# Calculated shear modulus, elastic constant C44 and minimum direct gap for a set of crystals of space group I4/mmm

This table gives calculated values of the shear modulus, elastic constant C44 and minimum direct gap for 15 crystals of space group I4/mmm. The calculations used PBEsol and were carried out in VASP 6.6.1. Of the quantities listed, the mean atomic mass alone is taken from the formula and not from the calculations.

```
crystal      shear modulus (GPa)  C44 (GPa)  minimum direct gap (eV)  mean atomic mass (u)
Cs3Rb2I3Br2                  5.2        2.6                      3.7                 111.0
Ag3BrCl2                     8.8        5.3                      2.2                  79.1
K2CdCl4                      9.1        6.6                      3.6                  47.5
K5Sr2As3                    12.0       11.6                      0.3                  59.5
Li2PdH4                     13.7        5.0                      2.0                  17.8
KAgO                        14.1        8.8                      1.7                  54.3
MgPb2SeS2                   21.4        6.8                      1.1                  97.0
Ba4Sb2O                     22.4       18.0                      0.5                 115.5
Pb5Se4S                     30.6       17.7                      0.1                 138.4
Y2SeO2                      31.5        8.0                      2.5                  57.8
Na2MgF4                     32.8       26.5                      6.0                  20.9
Mg6CdO7                     99.5      108.4                      2.9                  26.4
Y2GaN3                     106.9      106.8                      0.7                  48.3
Y2InN3                     110.4      109.6                      0.7                  55.8
Ga2InN3                    119.0      144.6                      1.5                  49.4
```

As a rule, though with some deviations, the crystals whose elastic constant C44 is higher are also those whose shear modulus is higher. A counterexample is provided by K5Sr2As3 and MgPb2SeS2. With an elastic constant C44 of 11.6 GPa, K5Sr2As3 exceeds the 6.8 GPa of MgPb2SeS2 in this respect, yet its shear modulus is lower: 12.0 GPa, as opposed to 21.4 GPa for MgPb2SeS2.